## Crystals of space group P3m1: electron mean free path at 300 K, elastic constant C13 and electron–phonon coupling constant

This table gives electron mean free path at 300 K, elastic constant C13 and electron–phonon coupling constant for 13 crystals of space group P3m1, all values calculated with r2SCAN in the unnamed code.

```
crystal	electron mean free path at 300 K (nm)	C13 (GPa)	electron–phonon coupling λ
TaVC	11	130	0.19
AlNiRh	10	111	0.22
ZrNbN	10	117	0.26
HfNbCN	15	127	0.29
TiVCN	9	134	0.29
WMoB	9	180	0.35
ZrNbSi	5	93	0.40
TaNbGe	7	142	0.45
HfNbSi	5	100	0.45
TiMoN	6	164	0.46
AlCuIr	7	115	0.46
ZrWN	6	182	0.56
InAuPdSn	8	85	0.73
```

Here electron mean free path at 300 K gives no clear indication of elastic constant C13. The calculations do not establish whether all of these crystals can be made, and some of them exist only on paper.